### Crystals of space group P3m1, elastic constant C33 and formation energy

Below are 7 crystals of space group P3m1 with their elastic constant C33 and formation energy. All values were calculated in VASP 6.6.1 at the PBE level.

```json
[
  {"crystal": "ScAlInN3", "C33 (GPa)": 416.63, "formation energy (eV/atom)": -0.835},
  {"crystal": "MgZnTe2", "C33 (GPa)": 72.46, "formation energy (eV/atom)": -0.655},
  {"crystal": "CuAgCl2", "C33 (GPa)": 66.00, "formation energy (eV/atom)": -0.423},
  {"crystal": "In4SbP3", "C33 (GPa)": 104.06, "formation energy (eV/atom)": -0.156},
  {"crystal": "Al4Bi2SbP", "C33 (GPa)": 102.61, "formation energy (eV/atom)": -0.074},
  {"crystal": "AlBAs2", "C33 (GPa)": 230.34, "formation energy (eV/atom)": 0.001},
  {"crystal": "HgSiSbN", "C33 (GPa)": 143.55, "formation energy (eV/atom)": 0.374}
]
```

Plotted against the elastic constant C33, the formation energy would show no clear pattern for these entries. For the 3 entries that contain antimony, the mean formation energy comes to 0.048 eV/atom, against −0.478 eV/atom for the others.